# Films with (010) faces that contain nitrogen: work function and surface energy

Here we look at 13 films with (010) faces that contain nitrogen. For each one, PBEsol calculations in VASP gave the work function and surface energy shown in the table.

```
crystal          crystal structure    film  work function (eV)  surface energy (J/m²)
ScAl2In3N6(010)               C2/m  14.1 Å               4.758                   2.27
AlBN2(010)                  Pmn2_1   5.0 Å               4.612                   5.63
Ta2WCN2(010)                  Amm2   7.3 Å               4.531                   3.70
Ta3CN2(010)                   Amm2   4.6 Å               4.361                   3.56
Hf4CN(010)                    Cmmm   3.8 Å               3.731                   2.34
GaIn2AsN2(010)                Imm2   3.7 Å               3.719                   0.60
Lu3InN4(010)                  C2/m   5.0 Å               3.533                   2.69
Ti3MoCN(010)                  Imm2   4.2 Å               3.505                   2.08
HfTi3N4(010)                  C2/m   7.6 Å               3.167                   3.05
Zr4HfN5(010)                  Immm   4.5 Å               2.725                   1.66
Zr2HfCN2(010)                 Imm2   4.6 Å               2.465                   1.82
ZrHfNbN3(010)                 Imm2   6.7 Å               2.409                   1.64
BaN2(010)                     C2/c   6.5 Å               1.978                   0.62
```

As a rule, the larger the work function, the higher the surface energy, though not without exceptions. An exception is GaIn2AsN2(010): its work function is larger than that of Zr2HfCN2(010) (3.719 eV against 2.465 eV), yet its surface energy is lower (0.60 J/m² against 1.82 J/m²). ScAl2In3N6(010) is another exception: its work function is larger than that of Ta3CN2(010) (4.758 eV against 4.361 eV), yet its surface energy is lower (2.27 J/m² against 3.56 J/m²). The 3 crystals that contain zirconium have a mean work function of 2.533 eV, the others one of 3.789 eV.